Using the unnamed code and the PBE method, we computed the volume per atom and density for 14 crystals of space group P4mm that contain hydrogen, and the table gathers them in one place. Unlike the other columns, the mean atomic mass requires no calculation of the crystal. The formula alone fixes it.

| crystal | volume per atom (Å³) | density (g/cm³) | mean atomic mass (u) |
|---|---|---|---|
| Pt2H5 | 9.3 | 10.1 | 56.5 |
| HgPbH3 | 15.7 | 8.7 | 82.2 |
| HfH5 | 8.7 | 5.8 | 30.6 |
| Hg2H3F | 22.4 | 5.2 | 70.5 |
| Bi3H8 | 23.0 | 4.2 | 57.7 |
| Rb2ZrH4 | 16.7 | 3.8 | 38.0 |
| Ti4H | 19.5 | 3.3 | 38.5 |
| Mo2H5 | 15.2 | 3.1 | 28.1 |
| MoH5 | 9.8 | 2.9 | 16.8 |
| BaMg3H3 | 19.3 | 2.6 | 30.5 |
| Al5H | 17.1 | 2.2 | 22.7 |
| BeH2 | 6.8 | 0.9 | 3.7 |
| AlH6 | 13.3 | 0.6 | 4.7 |
| AlH7 | 12.2 | 0.6 | 4.3 |

Crystals with a higher mean atomic mass tend to have a higher density as well. Compare Hg2H3F and Pt2H5: the mean atomic mass is higher for Hg2H3F (70.5 u, against 56.5 u), while the density is lower (5.2 g/cm³, against 10.1 g/cm³). Of the two, Hg2H3F is the less dense even though its atoms are heavier. The explanation lies entirely in the space they occupy: 22.4 Å³ per atom in Hg2H3F, against 9.3 Å³ in Pt2H5. On average, the density is 1.1 g/cm³ for the 3 crystals that contain aluminium and 4.6 g/cm³ for the remaining ones.